For 10 crystals of space group Pm we have calculated the volume per atom and density with r2SCAN, and the runs were done in the unnamed code. The results are tabulated below.

| crystal | volume per atom (Å³) | density (g/cm³) |
|---|---|---|
| ZrMoO5 | 13.573 | 4.670 |
| Si3GeSn2N8 | 12.594 | 4.769 |
| TaNbP2O10 | 12.322 | 4.772 |
| Ti3Al5Co4 | 13.335 | 5.336 |
| ZrTiV2Co4Si4 | 12.737 | 6.400 |
| TiNi2PtSi4 | 13.928 | 7.044 |
| Hf4Ti3IrSi8 | 15.663 | 8.445 |
| In2AgAu5O4 | 19.151 | 10.017 |
| TiNb3Ru5Mo | 15.300 | 10.070 |
| PtIrSiGe | 15.265 | 13.271 |

Volume per atom and density broadly go together here: a larger volume per atom usually comes with a higher density. Compare ZrMoO5 and TaNbP2O10. Although ZrMoO5 has the larger volume per atom (13.573 Å³, with 12.322 Å³ for TaNbP2O10), its density is lower, at 4.670 g/cm³ against 4.772 g/cm³. Dividing the mean atomic mass in u by the volume per atom in Å³ and multiplying by 1.6605 gives the density in g/cm³. Of the crystals listed, In2AgAu5O4 has the largest volume per atom, at 19.151 Å³, whilst TaNbP2O10 has the smallest, at 12.322 Å³.